For 12 crystals that contain boron I ran PET-MAD-S 1.6 calculations in UPET. The table shows the resulting Young's modulus and maximum zone-centre phonon frequency without LO shift.

```
crystal     structure  Young's modulus (GPa)  max. phonon at Γ, no LO shift (cm⁻¹)
SrHfB2C2        P-3m1                    396                                   869
InB3N4           P3m1                    355                                  1254
B5SbP4           Imm2                    323                                   795
Al2InB3N6          Cm                    283                                  1308
GaBP2           P-4m2                    206                                   687
Al3GaB2P6          Cm                    165                                   662
GaBSbN           P3m1                    146                                   841
AlAuRu3B7          Pm                    142                                   776
AlB4Sb5           R3m                    139                                   589
Al2In2BAs5        R3m                     87                                   625
AlB2Sb3P6        P31m                     74                                   608
Al2InBSb4        P3m1                     73                                   518
```

Crystals with a higher maximum zone-centre phonon frequency without LO shift mostly have a higher Young's modulus as well, though not in every case. I'd point to Al2InB3N6 and SrHfB2C2 as one exception. The maximum zone-centre phonon frequency without LO shift is 1308 cm⁻¹ for Al2InB3N6 and 869 cm⁻¹ for SrHfB2C2, while the Young's modulus is 283 GPa for Al2InB3N6 and 396 GPa for SrHfB2C2, so the Young's modulus of Al2InB3N6 is lower despite its higher maximum zone-centre phonon frequency without LO shift. Al2InB3N6 has the highest maximum zone-centre phonon frequency without LO shift in the table at 1308 cm⁻¹, and Al2InBSb4 has the lowest maximum zone-centre phonon frequency without LO shift at 518 cm⁻¹.